Calculated density and volume per atom for crystals of space group P3m1

Here we compare 11 crystals of space group P3m1. We calculate their density and volume per atom with PET-MAD-S 1.6, using UPET. We obtain the mean atomic mass from the formula alone, not from the calculations.

```
crystal       mean atomic mass (u)  density (g/cm³)  volume per atom (Å³)
ScAl2BN4                      20.7              3.3                 10.36
Al4InBN6                      26.5              4.2                 10.52
AlGa3AsN3                     44.1              5.4                 13.55
ZnCd2S3                       64.4              4.6                 23.35
Ta2Nb2CN3                     75.2             11.3                 11.06
TiWC                          81.2             10.8                 12.45
GaAgTeSe                      96.0              5.6                 28.28
GaAgTe2                      108.2              5.7                 31.39
In3Sb2As                     110.5              5.6                 32.69
Mg3Hg3Te4Se2                 111.9              5.8                 32.18
Ta2GeSn                      138.3             10.2                 22.48
```

The volume per atom ranges from 10.36 Å³ for ScAl2BN4 to 32.69 Å³ for In3Sb2As. The mean atomic mass and the volume per atom mostly go up together in this table. The tendency fails for Ta2GeSn against GaAgTe2: the mean atomic mass of Ta2GeSn is higher (138.3 u versus 108.2 u), and still its volume per atom is smaller (22.48 Å³ versus 31.39 Å³). On average, the volume per atom is 11.37 Å³ for the 4 crystals that contain nitrogen and 26.12 Å³ for the others.

Whether all of these crystals can be made remains open, since calculations of this kind do not settle it. Some exist only on paper.